Calculated values of density of states near the Fermi level and Fermi velocity for crystals of two elements

The table lists the density of states near the Fermi level and Fermi velocity of 9 crystals of two elements, calculated with LDA+SOC in Elk. The calculations used structures relaxed beforehand with r2SCAN. The mean atomic mass in the table was not a calculated result but followed from the formula.

| crystal | DOS within 0.2 eV of the Fermi level (states/eV per atom) | mean atomic mass (u) | mean Fermi velocity (×10⁵ m/s) |
|---|---|---|---|
| HfRu (CsCl type) | 0.25 | 139.8 | 6.7 |
| Al2Au (antifluorite) | 0.29 | 83.6 | 10.3 |
| Al2Pt (antifluorite) | 0.39 | 83.0 | 9.5 |
| LiAl2 (fluorite) | 0.38 | 20.3 | 10.9 |
| AlRu (CsCl type) | 0.78 | 64.0 | 5.6 |
| VB2 (P6/mmm) | 0.41 | 24.2 | 4.9 |
| TaRu (CsCl type) | 1.58 | 141.0 | 3.3 |
| MoB2 (P6/mmm) | 0.49 | 39.2 | 6.4 |
| TiRu (CsCl type) | 0.26 | 74.5 | 7.1 |

In general, the density of states near the Fermi level was lower where the Fermi velocity was higher. LiAl2 and HfRu went against this tendency. LiAl2 had the higher Fermi velocity (10.9 ×10⁵ m/s against 6.7 ×10⁵ m/s), yet its density of states near the Fermi level (0.38 states/eV per atom) was higher than that of HfRu (0.25 states/eV per atom). For the 4 entries that contain aluminium, the mean Fermi velocity came to 9.1 ×10⁵ m/s. For the others it came to 5.7 ×10⁵ m/s. LiAl2 had the highest Fermi velocity, at 10.9 ×10⁵ m/s, and TaRu the lowest, at 3.3 ×10⁵ m/s.